We consider here 9 crystals of space group C2/c that contain carbon, whose lattice parameter c and mean nearest-neighbour distance were computed with MACE-MPA-0 in MACE and are listed in the table that follows. It should be borne in mind that the mean atomic mass follows from the formula rather than from the calculations.

| crystal | mean atomic mass (u) | c (Å) | mean nearest-neighbour distance (Å) |
|---|---|---|---|
| CO2 | 14.7 | 7.322 | 1.3814 |
| Li2CO3 | 12.3 | 6.336 | 1.5041 |
| Y2C2N4O | 30.4 | 6.031 | 1.6056 |
| K2CO3 | 23.0 | 7.076 | 1.7969 |
| NaLiC2 | 13.5 | 6.146 | 1.8071 |
| Mn5C2 | 42.7 | 4.981 | 1.9746 |
| Ti3CN2 | 30.6 | 5.224 | 2.1223 |
| Ta3WC4 | 96.8 | 5.455 | 2.1945 |
| Ta3NbC4 | 85.5 | 5.488 | 2.2313 |

On the whole, crystals with a larger mean nearest-neighbour distance have a smaller lattice parameter c, though the tendency is not without exceptions. Compare Ta3NbC4 with Mn5C2. With 2.2313 Å against 1.9746 Å, Ta3NbC4 has a larger mean nearest-neighbour distance, yet its lattice parameter c of 5.488 Å is larger than the 4.981 Å of Mn5C2. The lattice parameter c is largest for CO2, with 7.322 Å, and smallest for Mn5C2, with 4.981 Å.